# Results for point defects in crystals that contain aluminium: maximum atomic spin moment and maximum gap near the Fermi level

For 10 point defects in crystals that contain aluminium, the maximum atomic spin moment and maximum gap near the Fermi level were calculated with rSCAN, using GPAW 26.7.0, and are collected in the table. The calculations were performed on structures relaxed in advance with PBEsol.

| crystal | crystal structure | defect | max. spin moment of an atom (μB) | max. gap near the Fermi level (eV) |
|---|---|---|---|---|
| ScAlGa2O6 | R3 | 16.7% N | 0.29 | 2.635 |
| Al2GaN3 | P3m1 | Al vacancy (site 2 of 2), cell of 23 atoms | 0.27 | 1.437 |
| LiAlS2 | R3m | Pb-doped, cell of 28 atoms | 0.25 | 1.843 |
| Al3AsP2 | P3m1 | P interstitial, −1.2% biaxial strain in the (0001) plane, cell of 25 atoms | 0.24 | 0.355 |
| GaAlP2 | P3m1 | Al vacancy (site 2 of 3), cell of 35 atoms | 0.22 | 1.345 |
| AlGa2P3 | P3m1 | Al vacancy (site 1 of 2), cell of 35 atoms | 0.21 | 1.226 |
| GaAl3N4 | P-43m | Si-doped, cell of 32 atoms | 0.21 | 1.266 |
| Al2AsP | R3m | P interstitial, −1% biaxial strain in the (0001) plane, cell of 29 atoms | 0.13 | 0.727 |
| AlP | Imm2 | P vacancy, −1% biaxial strain in the (110) plane, cell of 31 atoms | 0.10 | 1.164 |
| Al4GaInP6 | C222 | P vacancy (next to 4 Al), cell of 23 atoms | 0.08 | 0.632 |

The largest maximum atomic spin moment in the table is found for ScAlGa2O6 with 16.7% N (0.29 μB), the smallest for the P vacancy in Al4GaInP6 (0.08 μB). In general, the maximum gap near the Fermi level is larger where the maximum atomic spin moment is larger. Not all crystals follow this pattern. For the P interstitial in Al3AsP2, the maximum atomic spin moment is 0.24 μB and thus larger than the 0.10 μB of the P vacancy in AlP, while the maximum gap near the Fermi level of the P interstitial in Al3AsP2 (0.355 eV) is smaller than that of the P vacancy in AlP (1.164 eV). A mean maximum atomic spin moment of 0.16 μB is found for the 6 crystals that contain phosphorus. For the others, the mean is 0.26 μB.